**Crystals that contain oxygen, calculated minimum optical phonon frequency, maximum zone-centre phonon frequency without LO shift and formation energy**

We ran SevenNet-0+D3(BJ) calculations in SevenNet for 11 crystals that contain oxygen. The table shows the resulting minimum optical phonon frequency, maximum zone-centre phonon frequency without LO shift and formation energy.

```
crystal     structure  min. optical phonon at Γ (cm⁻¹)  max. phonon at Γ, no LO shift (cm⁻¹)  formation energy (eV/atom)
SrMgZrHfO6       Pmm2                           −27.69                                808.84                     −3.1410
BaSc2ZrO6      P4/mmm                          −299.52                                830.00                     −3.0186
LaLuY2O6         P3m1                            65.64                                542.25                     −3.6049
YScAl2O6        P-3m1                           121.94                                822.82                     −3.3466
Zr2SiSnO8        Imm2                            81.12                                811.09                     −2.7148
Lu4NbInO10         Cc                            36.82                                859.58                     −3.0963
KLaTi2O6         Amm2                            53.26                                707.79                     −3.1789
LaAlO3           P3m1                            98.81                                724.71                     −2.8869
KScHf2O6         Amm2                           −47.85                                801.97                     −3.2275
Ba2HfPbO6      P4/mmm                            73.80                                684.95                     −2.6658
NaYSO            Pmm2                            88.06                                445.27                     −2.1538
```

In these crystals, minimum optical phonon frequency and formation energy do not appear to be related in any clear way.

The table follows the usual convention of writing imaginary phonon frequencies as negative values. A structure with such a frequency is not stable in this form.